### Computed densities of states near the Fermi level: crystals that contain nickel

The densities of states near the Fermi level shown here for 9 crystals that contain nickel are calculated values. SIESTA 5.4.2 was used, with PBE as the method. The crystal structures had been relaxed with PBEsol before these calculations. The mean atomic mass column is obtained from the formula alone, not from the calculations.

| crystal | structure | DOS within 0.2 eV of the Fermi level (states/eV per atom) | mean atomic mass (u) |
|---|---|---|---|
| CoNiSi2 | Pmc2_1 | 0.34 | 43 |
| Ni2CuSn | Amm2 | 0.62 | 75 |
| HfNi2PdGe2 | P4mm | 1.00 | 91 |
| NiAs2 | Pnnm | 0.40 | 70 |
| CoNiAs2O6 | P4mm | 0.41 | 36 |
| NiIrGe | P6_3/mmc | 0.51 | 108 |
| NiSe | R3m | 0.52 | 69 |
| FeNiB2 | P2_1/m | 0.39 | 34 |
| MnCoNi5Ir | Pmmm | 1.23 | 75 |

The highest density of states near the Fermi level in the table is found for MnCoNi5Ir (1.23 states/eV per atom), the lowest for CoNiSi2 (0.34 states/eV per atom). A tendency can be seen for the mean atomic mass to be higher in crystals whose density of states near the Fermi level is higher. This does not hold for every pair. MnCoNi5Ir has a higher density of states near the Fermi level than NiIrGe (1.23 states/eV per atom against 0.51 states/eV per atom), but a lower mean atomic mass (75 u against 108 u).